Listed are 6 crystals that contain tellurium with their formation energy, density, maximum zone-centre phonon frequency without LO shift and volume per atom, as calculated with SevenNet-0 in SevenNet.

\begin{tabular}{lrrrrr}
\hline
crystal & structure & formation energy (eV/atom) & density (g/cm³) & max. phonon at Γ, no LO shift (cm⁻¹) & volume per atom (Å³) \\
\hline
YbPbTe2 & R-3m & -1.03 & 7.800 & 110 & 33.820 \\
GeSn2Te2Se & P2\_1/m & -0.28 & 5.914 & 166 & 30.149 \\
GeSb2Te3S & Imm2 & -0.03 & 5.620 & 200 & 30.857 \\
P2TeSe & R-3m & 0.34 & 5.216 & 230 & 21.372 \\
LiTe2O6 & Fd-3m & -1.02 & 4.203 & 558 & 15.723 \\
Mg6Te3SeS2 & Cm & -1.10 & 3.217 & 323 & 28.892 \\
\hline
\end{tabular}

No clear link between the formation energy and the density appears here. For YbPbTe2 and LiTe2O6, the formation energy is nearly equal (-1.03 eV/atom, -1.02 eV/atom), whereas the density is clearly not (7.800 g/cm³, 4.203 g/cm³).

These results say nothing about whether each crystal can be made, and some of them exist only as calculated structures.